This section reports density and volume per atom of 13 crystals of space group P4_2/mnm, computed with PET-MAD-S 1.6 in UPET. Mean atomic masses follow from the formula of each crystal and are not results of the calculations.

| crystal | density (g/cm³) | mean atomic mass (u) | volume per atom (Å³) |
|---|---|---|---|
| AlP | 2.23 | 28.98 | 21.530 |
| Li2TiF6 | 3.08 | 19.53 | 10.523 |
| AlAs | 3.52 | 50.95 | 24.010 |
| AlSb | 3.99 | 74.37 | 30.922 |
| TiO2 | 4.25 | 26.62 | 10.399 |
| PbCl2 | 4.57 | 92.70 | 33.714 |
| SeO2 | 5.23 | 36.99 | 11.750 |
| ZrO2 | 5.30 | 41.07 | 12.861 |
| PdF2 | 5.95 | 48.14 | 13.429 |
| Zn2C | 6.39 | 47.59 | 12.360 |
| SnO2 | 6.90 | 50.24 | 12.083 |
| HfO2 | 9.30 | 70.16 | 12.526 |
| Au2C | 14.73 | 135.32 | 15.254 |

A larger volume per atom mostly goes with a higher mean atomic mass in this set. The tendency does not hold for AlP compared with SnO2. With a larger volume per atom (21.530 Å³, against 12.083 Å³ for SnO2), AlP has a lower mean atomic mass, 28.98 u against 50.24 u. No monotonic change of the volume per atom is found in the series TiO2 10.399 Å³, ZrO2 12.861 Å³, HfO2 12.526 Å³. Splitting the table by whether the crystals contain aluminium gives mean volumes per atom of 25.487 Å³ for those 3 crystals and 14.490 Å³ for the others. Of the crystals listed, PbCl2 has the largest volume per atom, at 33.714 Å³, and TiO2 the smallest, at 10.399 Å³.